## Calculated distance to the site's neighbours and maximum gap near the Fermi level for point defects in crystals that contain phosphorus

For 7 point defects in crystals that contain phosphorus, the distance to the site's neighbours and maximum gap near the Fermi level given below were calculated with PBEsol using the unnamed plane-wave code.

| crystal | crystal structure | defect | mean distance to neighbours (Å) | max. gap near the Fermi level (eV) |
|---|---|---|---|---|
| Na2PS3 | C2/m | Ca-doped, cell of 36 atoms | 2.832 | 2.21 |
| GaP | zinc blende | Bi-doped, cell of 32 atoms | 2.616 | 1.06 |
| Ga5In2P7 | Imm2 | Cd-doped, cell of 28 atoms | 2.509 | 0.91 |
| BaCuSi2P3 | P2_1/m | Ag-doped, cell of 42 atoms | 2.490 | 0.34 |
| InP | zinc blende | Ge-doped, cell of 54 atoms | 2.420 | 0.31 |
| Ga4In2As3P3 | P1 | Zn-doped, cell of 36 atoms | 2.408 | 0.68 |
| Al5GaAs2P4 | P3m1 | 5% Zn | 2.398 | 0.88 |

A larger maximum gap near the Fermi level tends to go with a larger distance to the site's neighbours in this table. The tendency does not hold for Al5GaAs2P4 with 5% Zn and Ag-doped BaCuSi2P3. Although Al5GaAs2P4 with 5% Zn has the larger maximum gap near the Fermi level, 0.88 eV compared with 0.34 eV, its distance to the site's neighbours of 2.398 Å is smaller than the 2.490 Å of Ag-doped BaCuSi2P3.